# Computed formation energy, minimum direct gap and mean nearest-neighbour distance of selected crystals of three elements

The data set contains 10 crystals of three elements. For each, the formation energy, minimum direct gap and mean nearest-neighbour distance were calculated with TM, using VASP 6.6.1.

\begin{tabular}{lrrrr}
\hline
crystal & structure & formation energy (eV/atom) & minimum direct gap (eV) & mean nearest-neighbour distance (Å) \\
\hline
Ti2N2O & I4/mmm & -1.93 & 1.143 & 1.90 \\
Hf2N2O & I4/mmm & -2.21 & 2.307 & 2.02 \\
Ge2Bi2O7 & Fd-3m & -1.59 & 3.132 & 2.02 \\
SrCu2O2 & I4\_1/amd & -1.37 & 1.661 & 1.97 \\
Zr2N2O & I4/mmm & -2.12 & 2.037 & 2.04 \\
ZnGeAs2 & I-42d & -0.10 & 0.562 & 2.43 \\
CaGeO3 & R-3 & -2.38 & 4.303 & 1.97 \\
ScIn5N6 & P3m1 & -0.26 & 0.261 & 2.15 \\
ZnGeP2 & I-42d & -0.15 & 1.279 & 2.33 \\
Ga2AsP & R3m & -0.33 & 1.322 & 2.38 \\
\hline
\end{tabular}

Across the table, the formation energy mostly rises with the mean nearest-neighbour distance, though not in every case. Zr2N2O and SrCu2O2 run against the tendency: with a mean nearest-neighbour distance of 2.04 Å against 1.97 Å, Zr2N2O has the larger mean nearest-neighbour distance, whereas its formation energy, -2.12 eV/atom against -1.37 eV/atom, is lower. The series Ti2N2O 1.90 Å, Zr2N2O 2.04 Å, Hf2N2O 2.02 Å shows the mean nearest-neighbour distance rising at some steps and falling at others. The mean nearest-neighbour distance ranges from 1.90 Å for Ti2N2O to 2.43 Å for ZnGeAs2.